## Calculated density of states near the Fermi level and work function for films that contain silicon

The table below lists the density of states near the Fermi level and work function of 12 films that contain silicon, calculated with PBEsol in VASP.

```
crystal          crystal structure                     film  DOS within 0.2 eV of the Fermi level (states/eV per atom)  work function (eV)
Ni6SiSe2(100)                 I4mm                    3.5 Å                                                       1.09                4.75
Y4Ni3Si(001)                     –  11 Å, Si at the surface                                                       0.84                3.35
Ni4SiGe(010)                     –  10 Å, Ge at the surface                                                       0.63                4.67
ScNbSiGe(010)               Pmc2_1                    5.2 Å                                                       0.93                4.25
TaSiC2(11-20)                  R3m                    9.6 Å                                                       0.25                4.08
WMoSi4(110)                   C2/m                    8.9 Å                                                       0.47                5.02
ZrTiSiGe(010)               P2_1/m                    3.7 Å                                                       1.05                4.02
LaCoSi(100)                      –   8 Å, Si at the surface                                                       0.57                3.06
Si2Ge4Sn3C(100)               Imm2                    8.0 Å                                                       0.41                4.51
CoPtSi2(100)                Pmn2_1                   10.3 Å                                                       0.38                4.82
TiSi2(001)                    Fddd                    6.4 Å                                                       0.88                3.84
TiWSi2Ge2(100)                  C2                    4.2 Å                                                       0.60                4.70
```

The work function is largest for WMoSi4(110) and smallest for LaCoSi(100), at 5.02 eV and 3.06 eV respectively. The density of states near the Fermi level and the work function show no clear relation in this table.